I ran RPBE+D4 calculations in the unnamed code for 6 crystals of two elements, and the table collects the resulting maximum zone-centre phonon frequency without LO shift, mean nearest-neighbour distance, minimum direct gap and density.

| crystal | structure | max. phonon at Γ, no LO shift (cm⁻¹) | mean nearest-neighbour distance (Å) | minimum direct gap (eV) | density (g/cm³) |
|---|---|---|---|---|---|
| AlSb | zinc blende | 323.9 | 2.6500 | 1.79 | 4.3 |
| AlAs | zinc blende | 368.0 | 2.4393 | 2.30 | 3.8 |
| AlP | zinc blende | 453.1 | 2.3478 | 3.62 | 2.4 |
| GaN | zinc blende | 552.6 | 1.9401 | 1.87 | 6.2 |
| AlN | zinc blende | 670.5 | 1.8834 | 4.33 | 3.3 |
| AlN | wurtzite | 734.6 | 1.8800 | 4.37 | 3.3 |

The largest mean nearest-neighbour distance in the table belongs to AlSb (2.6500 Å), and the smallest to AlN (wurtzite) (1.8800 Å). Ranking the entries by their maximum zone-centre phonon frequencies without LO shift gives precisely the reverse of the ranking by their mean nearest-neighbour distances.